For this screening we calculated the volume per atom and density of 6 crystals of the WC type that contain hydrogen using PBE as implemented in the unnamed plane-wave code, and the results are collected in the table. The mean atomic mass listed for each crystal is fixed by its formula and is not an outcome of the calculations.

```json
[
  {"crystal": "NaH", "volume per atom (Å³)": 14.34, "density (g/cm³)": 1.4, "mean atomic mass (u)": 12.0},
  {"crystal": "ZrH", "volume per atom (Å³)": 12.43, "density (g/cm³)": 6.2, "mean atomic mass (u)": 46.1},
  {"crystal": "NbH", "volume per atom (Å³)": 10.45, "density (g/cm³)": 7.5, "mean atomic mass (u)": 47.0},
  {"crystal": "TaH", "volume per atom (Å³)": 10.75, "density (g/cm³)": 14.1, "mean atomic mass (u)": 91.0},
  {"crystal": "OsH", "volume per atom (Å³)": 8.97, "density (g/cm³)": 17.7, "mean atomic mass (u)": 95.6},
  {"crystal": "HgH", "volume per atom (Å³)": 14.67, "density (g/cm³)": 11.4, "mean atomic mass (u)": 100.8}
]
```

Sorting the table by mean atomic mass shows that the density mostly increases along with it, in the sense that a higher mean atomic mass tends to go with a higher density. Not every crystal fits, though. HgH has a mean atomic mass of 100.8 u against 91.0 u for TaH, but its density, at 11.4 g/cm³, is lower than the 14.1 g/cm³ of TaH. HgH is the less dense of the two even though its atoms are heavier. The reason is that they take up more room, with a volume per atom of 14.67 Å³ against 10.75 Å³ for TaH.